Minimum direct gap and mean nearest-neighbour distance of films that contain magnesium

Listed here are 15 films that contain magnesium together with their minimum direct gap and mean nearest-neighbour distance, each obtained from a PBE calculation in the unnamed plane-wave code.

| crystal | crystal structure | film | minimum direct gap (eV) | mean nearest-neighbour distance (Å) |
|---|---|---|---|---|
| MgWO4(010) | P2/c | 5.8 Å | 3.93 | 1.85 |
| MgZn3O4(11-20) | R-3m | 6.1 Å | 0.50 | 2.01 |
| MgO(110) | rock salt | 6.0 Å | 1.97 | 2.01 |
| MgZnCdO3(11-20) | P3m1 | 9.4 Å | 0.87 | 2.03 |
| SrMgO2(001) | Pnma | 11.4 Å | 2.85 | 2.10 |
| BaSr2MgO4(11-20) | – | 8 Å, Mg at the surface | 1.69 | 2.19 |
| MgS2(11-20) | R-3m | 4.0 Å | 1.88 | 2.22 |
| MgGeP2(010) | Pna2_1 | 4.1 Å | 1.59 | 2.30 |
| MgZn3Se2S2(11-20) | P3m1 | 8.0 Å | 2.33 | 2.37 |
| Mg2Zn8Te5S5(11-20) | – | 8 Å, Te at the surface | 2.28 | 2.40 |
| MgZnSe2(11-20) | P3m1 | 10.4 Å | 2.22 | 2.48 |
| MgCdSe2(11-20) | R3m | 6.5 Å | 1.98 | 2.57 |
| Mg4SiGe(101) | P4/mmm | 10.9 Å | 0.52 | 2.72 |
| MgCdTe2(11-20) | R3m | 9.3 Å | 1.86 | 2.78 |
| CaMgGe(110) | half-Heusler | 4.8 Å | 0.66 | 2.80 |

The minimum direct gap ranges from 0.50 eV for MgZn3O4(11-20) to 3.93 eV for MgWO4(010). Plotted against each other, the mean nearest-neighbour distance and the minimum direct gap of these crystals scatter without a clear trend.